The following table contains the lattice parameter a, lattice parameter b, band gap and density of 8 crystals of space group Pmc2_1 that contain oxygen. All values are calculated, using PBE in the unnamed code.

| crystal | a (Å) | b (Å) | band gap (eV) | density (g/cm³) |
|---|---|---|---|---|
| InCuSnO4 | 3.26 | 5.393 | 0.000 | 6.52 |
| InAgSnO4 | 3.26 | 5.829 | 0.000 | 6.99 |
| InAuSnO4 | 3.24 | 5.904 | 0.000 | 8.48 |
| NaInSnO4 | 3.24 | 5.609 | 1.521 | 5.81 |
| MgZnSnO4 | 3.24 | 5.294 | 1.595 | 5.43 |
| LiInSnO4 | 3.23 | 5.203 | 1.876 | 5.76 |
| MgZnO2 | 3.30 | 5.673 | 2.044 | 4.12 |
| TaNbO5 | 3.60 | 5.762 | 2.744 | 4.69 |

The 5 crystals that contain indium have a mean band gap of 0.679 eV, the remaining ones a mean of 2.128 eV. In most cases, a crystal with a larger band gap has a lower density. The tendency does not hold for LiInSnO4 and MgZnSnO4. Although the band gap of LiInSnO4 is larger (1.876 eV, compared with 1.595 eV), its density of 5.76 g/cm³ is higher than the 5.43 g/cm³ of MgZnSnO4.